The table lists electron affinity, ionisation energy and band gap for 9 films that contain cadmium, calculated at the PBEsol level with SIESTA. The underlying crystal structures were obtained by relaxation with r2SCAN.

\begin{tabular}{lrrrrr}
\hline
crystal & crystal structure & film & electron affinity (eV) & ionisation energy (eV) & band gap (eV) \\
\hline
Cs4CdAsP(11-20) & R3m & 15.5 Å & 1.266 & 1.761 & 0.50 \\
Zn2CdHg2Te5(010) & Imm2 & 6.7 Å & 3.607 & 4.968 & 1.36 \\
CdBiS2Br(100) & C2/m & 13.3 Å & 4.206 & 5.030 & 0.82 \\
HgCdTe2(110) & Pmc2\_1 & 8.0 Å & 3.931 & 5.154 & 1.22 \\
CdHgTeS(11-20) & R3m & 8.9 Å & 4.139 & 5.408 & 1.27 \\
Cd5TeSe2S2(100) & I-4m2 & 8.6 Å & 4.191 & 5.485 & 1.29 \\
Cd4Te2SeS(11-20) & R3m & 6.6 Å & 3.877 & 5.523 & 1.65 \\
Cd3TeSe2(110) & Cmc2\_1 & 8.7 Å & 4.083 & 5.731 & 1.65 \\
Cd5SeS4(11-20) & R3m & 8.3 Å & 4.218 & 5.987 & 1.77 \\
\hline
\end{tabular}

Ionisation energy and band gap tend to increase together across the table. HgCdTe2(110) and Zn2CdHg2Te5(010) run against this trend. The ionisation energy of HgCdTe2(110) is higher (5.154 eV against 4.968 eV), but its band gap is smaller (1.22 eV against 1.36 eV). Similar ionisation energy (4.968 eV for Zn2CdHg2Te5(010), 5.030 eV for CdBiS2Br(100)) does not imply similar band gap here: 1.36 eV against 0.82 eV.